### The formation energy and net spin moment per atom of crystals of space group Amm2

The table below lists the formation energy and net spin moment per atom of 16 crystals of space group Amm2, all calculated with PBE in VASP 6.6.1.

```json
[
  {"crystal": "Cr2NiAsC", "formation energy (eV/atom)": -0.066, "net moment per atom (μB)": 0.000},
  {"crystal": "Sr4Mn5As5", "formation energy (eV/atom)": -0.448, "net moment per atom (μB)": 1.041},
  {"crystal": "TiMnCr", "formation energy (eV/atom)": -0.182, "net moment per atom (μB)": 0.000},
  {"crystal": "ZrCo2WO8", "formation energy (eV/atom)": -1.702, "net moment per atom (μB)": 0.665},
  {"crystal": "Mn5FeSn2", "formation energy (eV/atom)": 0.100, "net moment per atom (μB)": 1.318},
  {"crystal": "MnFe4Si3", "formation energy (eV/atom)": -0.376, "net moment per atom (μB)": 1.079},
  {"crystal": "TiFe2SnH2", "formation energy (eV/atom)": 0.078, "net moment per atom (μB)": 0.392},
  {"crystal": "TiCo2WO8", "formation energy (eV/atom)": -1.670, "net moment per atom (μB)": 0.655},
  {"crystal": "HfCo2WO8", "formation energy (eV/atom)": -1.720, "net moment per atom (μB)": 0.665},
  {"crystal": "Cr5Al2Ga11", "formation energy (eV/atom)": -0.013, "net moment per atom (μB)": 0.102},
  {"crystal": "Co9Ag", "formation energy (eV/atom)": 0.137, "net moment per atom (μB)": 1.474},
  {"crystal": "Al12FeNi", "formation energy (eV/atom)": -0.166, "net moment per atom (μB)": 0.000},
  {"crystal": "Ba2Fe4AsP3", "formation energy (eV/atom)": -0.773, "net moment per atom (μB)": 0.000},
  {"crystal": "Co2PbSb", "formation energy (eV/atom)": 0.231, "net moment per atom (μB)": 0.000},
  {"crystal": "Fe3NiPdPt", "formation energy (eV/atom)": -0.103, "net moment per atom (μB)": 1.657},
  {"crystal": "Mn5Fe5Si6", "formation energy (eV/atom)": -0.368, "net moment per atom (μB)": 1.279}
]
```

Of the crystals in the table, 3 contain chromium. Their net spin moment per atom averages 0.034 μB, against 0.787 μB for the others. Sorting the crystals by formation energy does not bring any clear order to the net spin moment per atom.